Crystals that contain molybdenum: density, formation energy and volume per atom

This table holds calculated density, formation energy and volume per atom for 9 crystals that contain molybdenum. The method is rVV10, the program VASP. Unlike the other columns, the mean atomic mass comes from the formula alone.

| crystal | structure | density (g/cm³) | formation energy (eV/atom) | mean atomic mass (u) | volume per atom (Å³) |
|---|---|---|---|---|---|
| CuIrWMo | Pmm2 | 14.843 | -0.009 | 133.89 | 14.978 |
| TaWMoP3 | Amm2 | 9.950 | -0.550 | 92.28 | 15.400 |
| Mo2Te3Se | P3m1 | 7.145 | -0.256 | 108.95 | 25.318 |
| TaMoTe2S2 | P3m1 | 7.139 | -0.577 | 99.37 | 23.114 |
| NbMoTe4 | P2_1/m | 7.136 | -0.258 | 116.54 | 27.120 |
| ZrMoTe4 | P-6m2 | 6.633 | -0.401 | 116.26 | 29.107 |
| Nb2WMoSe6S2 | Pmm2 | 6.463 | -0.750 | 83.63 | 21.488 |
| NbReMo2S8 | P-6m2 | 5.323 | -0.854 | 60.62 | 18.911 |
| MoTeO6 | Pm | 5.308 | -1.356 | 39.94 | 12.495 |

The highest density in the table belongs to CuIrWMo, 14.843 g/cm³, the lowest to MoTeO6, 5.308 g/cm³. A higher density tends to go with a higher formation energy. Exceptions exist. For TaWMoP3, the density is 9.950 g/cm³ and the formation energy -0.550 eV/atom, for NbMoTe4 they are 7.136 g/cm³ and -0.258 eV/atom, so the density of TaWMoP3 is higher while its formation energy is lower. For the 3 crystals that contain tungsten, the mean density is 10.419 g/cm³. For the rest it is 6.447 g/cm³.